Table of band gap and mean nearest-neighbour distance for films with (10-11) faces

This table holds calculated values of the band gap and mean nearest-neighbour distance for 12 films with (10-11) faces. The calculations were done in GPAW 26.7.0 at the PBE level.

```
crystal          crystal structure    film  band gap (eV)  mean nearest-neighbour distance (Å)
Te(10-11)                   P3_121  15.8 Å           0.00                               2.8517
Zn(10-11)                      hcp   8.3 Å           0.00                               2.6222
In(10-11)                     R-3m   5.8 Å           0.00                               3.2504
Bi(10-11)                     R-3m   7.5 Å           0.00                               3.1233
Cu(10-11)                      hcp   5.9 Å           0.00                               2.5351
LaGa2(10-11)                P6/mmm   5.7 Å           0.00                               2.8044
BaCd2Sb2(10-11)              P-3m1   7.5 Å           0.67                               2.9636
BaCd2As2(10-11)              P-3m1   3.5 Å           0.88                               2.8087
GeO2(10-11)                 P3_221  10.5 Å           0.97                               1.7645
ZnSnO3(10-11)                  R-3   8.9 Å           1.27                               2.0037
TiO2(10-11)                 P3_121   3.9 Å           2.63                               1.8818
Al2O3(10-11)                  R-3c   7.9 Å           3.64                               1.7906
```

The largest mean nearest-neighbour distance in the table belongs to In(10-11) (3.2504 Å). The smallest mean nearest-neighbour distance belongs to GeO2(10-11) (1.7645 Å). There is a general tendency for the band gap to be smaller in crystals whose mean nearest-neighbour distance is larger.

An exception appears with BaCd2Sb2(10-11) and Zn(10-11). The band gap of BaCd2Sb2(10-11) is larger (0.67 eV, against 0.00 eV for Zn(10-11)), even though BaCd2Sb2(10-11) has the larger mean nearest-neighbour distance (2.9636 Å, against 2.6222 Å). The mean nearest-neighbour distance of GeO2(10-11) (1.7645 Å) is close to that of Al2O3(10-11) (1.7906 Å). Their band gap, however, is quite different, 0.97 eV for GeO2(10-11) and 3.64 eV for Al2O3(10-11).